# Calculated work function, density of states near the Fermi level and surface energy of films with (11-20) faces

This table gives calculated values of the work function, density of states near the Fermi level and surface energy for 15 films with (11-20) faces, with every calculation done in VASP at the PBEsol level.

| crystal | crystal structure | film | work function (eV) | DOS within 0.2 eV of the Fermi level (states/eV per atom) | surface energy (J/m²) |
|---|---|---|---|---|---|
| Co3Si2(11-20) | P-6m2 | 7.5 Å | 5.0 | 0.95 | 2.1 |
| MoP(11-20) | WC type | 4.8 Å | 4.8 | 0.40 | 2.6 |
| Ag2F(11-20) | CdI2 type | 5.9 Å | 4.7 | 0.14 | 0.8 |
| Fe2Ni2AsP(11-20) | R-3m | 7.4 Å | 4.7 | 0.67 | 1.5 |
| VSiC2(11-20) | R3m | 9.3 Å | 4.5 | 0.45 | 2.3 |
| Ga3InC3(11-20) | P-6m2 | 6.9 Å | 4.5 | 0.27 | 1.5 |
| HfTaSi2(11-20) | R-3m | 5.5 Å | 4.4 | 0.69 | 2.1 |
| NbMoAs2(11-20) | P-6m2 | 9.5 Å | 4.4 | 0.75 | 1.4 |
| TaNbCN(11-20) | R3m | 4.7 Å | 4.2 | 0.61 | 3.1 |
| MoN(11-20) | P6_3/mmc | 4.2 Å | 4.1 | 0.47 | 2.7 |
| TaNbC2(11-20) | P-6m2 | 9.1 Å | 4.0 | 0.57 | 2.8 |
| HfVN2(11-20) | P-6m2 | 7.3 Å | 3.9 | 0.66 | 2.4 |
| TiO(11-20) | WC type | 8.4 Å | 3.8 | 0.76 | 2.4 |
| ZrHf3N4(11-20) | R-3m | 4.8 Å | 3.6 | 0.64 | 3.1 |
| Li4AlCu2Ag(11-20) | R-3m | 8.5 Å | 3.1 | 0.39 | 0.6 |

The surface energy does not follow the density of states near the Fermi level in any obvious pattern across this set of crystals. The two ends of the range of density of states near the Fermi level are Co3Si2(11-20), with the highest density of states near the Fermi level of 0.95 states/eV per atom, and Ag2F(11-20), with the lowest density of states near the Fermi level of 0.14 states/eV per atom.